**Calculated electronic permittivity and minimum optical phonon frequency of crystals of space group R-3m**

The electronic permittivity and minimum optical phonon frequency of 7 crystals of space group R-3m were computed with VASP 6.6.1, using PBEsol, and are shown in the following table. Mind that the mean atomic mass is not calculated here. It is fixed by the chemical formula.

```
crystal	electronic relative permittivity	min. optical phonon at Γ (cm⁻¹)	mean atomic mass (u)
CsBiS2	7.960	42.9	101.50
AlCuS2	7.099	93.8	38.66
ScAgO2	6.084	96.3	46.21
Ca2PBr	5.907	77.0	47.76
Si5GeN8	5.554	219.6	23.22
KYS2	5.012	106.7	48.03
AgHF2	2.477	108.2	36.72
```

No crystal in the table exceeds the electronic permittivity of CsBiS2, which is 7.960, and none falls below that of AgHF2, which is 2.477. There is a tendency for the electronic permittivity to be lower when the minimum optical phonon frequency is higher. The tendency does not hold for AlCuS2 and Ca2PBr. With 93.8 cm⁻¹ against 77.0 cm⁻¹, AlCuS2 has the higher minimum optical phonon frequency, but with 7.099 against 5.907, its electronic permittivity is higher. Two crystals of nearly equal minimum optical phonon frequency, KYS2 at 106.7 cm⁻¹ and AgHF2 at 108.2 cm⁻¹, have a clearly different electronic permittivity, namely 5.012 and 2.477.